Calculations with PET-MAD-S 1.6 in UPET gave the maximum zone-centre phonon frequency without LO shift, shear modulus and mean nearest-neighbour distance listed here for 15 crystals that contain phosphorus. No calculation is needed for the mean atomic mass, which follows from the formula.

```
crystal,"max. phonon at Γ, no LO shift (cm⁻¹)",mean atomic mass (u),shear modulus (GPa),mean nearest-neighbour distance (Å)
Cd2PCl (P3m1),311.2,72.8,8,2.539
RbPb2PBr2 (P-6m2),224.2,115.1,14,3.152
AlIn4Sb3P2 (R3m),318.0,91.3,24,2.624
Cd2Si2Sb3P (C2),430.6,84.7,26,2.473
In2AsP (C2),309.3,83.9,27,2.582
Y4PTe3 (Pm-3m),187.8,96.2,27,3.023
TlSiP (R3m),461.6,87.8,32,2.443
GaIn2As2P (Cm),334.6,80.0,32,2.465
Al4Sb2AsP (P3m1),417.5,57.2,34,2.507
Cd2Si2AsP3 (C2),467.0,56.1,38,2.345
Al2Ga4SbP5 (Pm),443.4,50.8,43,2.380
Hf3P4 (C2/m),404.2,94.2,68,2.568
Al4PN3 (P-43m),606.7,22.6,101,1.992
GaB3P4 (P-43m),721.2,28.3,112,2.046
TaWMoP3 (P3m1),421.9,92.3,121,2.471
```

At 121 GPa, the shear modulus of TaWMoP3 is the highest in the table. The lowest is that of Cd2PCl, at 8 GPa. The shear modulus and the maximum zone-centre phonon frequency without LO shift tend to rise together: a higher shear modulus usually goes with a higher maximum zone-centre phonon frequency without LO shift. Hf3P4 departs from this pattern relative to TlSiP. Its shear modulus is higher, 68 GPa against 32 GPa, while its maximum zone-centre phonon frequency without LO shift is lower, 404.2 cm⁻¹ against 461.6 cm⁻¹.